## Density, volume per atom, band gap and formation energy for a set of crystals that contain bismuth

Collected here are the density, volume per atom, band gap and formation energy of 12 crystals that contain bismuth, as obtained from rSCAN calculations in VASP.

| crystal | density (g/cm³) | volume per atom (Å³) | band gap (eV) | formation energy (eV/atom) |
|---|---|---|---|---|
| Rb2NbBiO6 (Fm-3m) | 6.657 | 14.19 | 0.446 | -1.9194 |
| TaPb2BiO6 (Amm2) | 8.956 | 16.69 | 1.867 | -1.9010 |
| AlBiO3 (R3m) | 7.377 | 12.78 | 0.813 | -1.8621 |
| Ta3BiN4O4 (Cm) | 8.500 | 14.19 | 1.336 | -1.5268 |
| SnPbBi2O6 (R-3) | 8.561 | 16.29 | 1.987 | -1.4104 |
| NaLi2LaBi2 (P-3m1) | 6.277 | 26.18 | 0.460 | -0.8500 |
| AlGaBiAs (Pmm2) | 5.778 | 27.35 | 0.000 | -0.2032 |
| Nb6BiSb (Pm-3) | 9.718 | 18.97 | 0.000 | -0.1909 |
| AlGaBiN (Pmm2) | 6.810 | 19.49 | 0.000 | -0.1335 |
| AlGaBiSb (Pmm2) | 5.752 | 30.85 | 0.000 | -0.1168 |
| Ta4Fe4BiSb3 (P-43m) | 12.034 | 17.49 | 1.029 | -0.0870 |
| Nb3Bi (Pm-3n) | 10.457 | 19.36 | 0.000 | -0.0364 |

A tendency can be seen for the band gap to be smaller in crystals whose volume per atom is larger. An exception to the tendency is found in TaPb2BiO6 and AlBiO3, where the volume per atom is larger for TaPb2BiO6 (16.69 Å³ versus 12.78 Å³) while the band gap of TaPb2BiO6 is larger (1.867 eV versus 0.813 eV). Another counterexample is provided by NaLi2LaBi2 and Nb6BiSb. With 26.18 Å³, NaLi2LaBi2 has a larger volume per atom than Nb6BiSb, which has 18.97 Å³, but the band gap of NaLi2LaBi2, 0.460 eV, is larger than that of Nb6BiSb, 0.000 eV. The 5 crystals that contain oxygen have a mean band gap of 1.290 eV, the others one of 0.213 eV.